Computed Poisson's ratio, mean nearest-neighbour distance and longitudinal speed of sound for a set of crystals of space group Cmcm that contain aluminium

Listed below are the Poisson's ratio, mean nearest-neighbour distance and longitudinal speed of sound of 9 crystals of space group Cmcm that contain aluminium, each computed at the PET-OMAD-S level with UPET.

| crystal | Poisson's ratio | mean nearest-neighbour distance (Å) | longitudinal speed of sound (km/s) |
|---|---|---|---|
| VAlB | 0.16 | 2.08 | 9.3 |
| Sc3AlGaN5 | 0.21 | 2.13 | 9.3 |
| AlMoB | 0.21 | 2.15 | 7.8 |
| AlWB | 0.23 | 2.16 | 6.3 |
| Zr2HfAlN | 0.25 | 2.37 | 5.4 |
| Zr3AlN | 0.25 | 2.37 | 6.1 |
| TiAl2 | 0.23 | 2.72 | 7.2 |
| HfAl | 0.20 | 2.73 | 4.9 |
| YVAl6 | 0.22 | 2.76 | 6.8 |

The longitudinal speed of sound tended to be lower where the mean nearest-neighbour distance was larger, with some exceptions. Compared with Zr2HfAlN, YVAl6 had a larger mean nearest-neighbour distance (2.76 Å against 2.37 Å) but a higher longitudinal speed of sound (6.8 km/s against 5.4 km/s), contrary to the trend.

A similar mean nearest-neighbour distance did not imply a similar longitudinal speed of sound: TiAl2 (2.72 Å) and HfAl (2.73 Å) had values of longitudinal speed of sound of 7.2 km/s and 4.9 km/s, respectively. The largest mean nearest-neighbour distance in the set belonged to YVAl6, at 2.76 Å, while VAlB had the smallest mean nearest-neighbour distance, at 2.08 Å.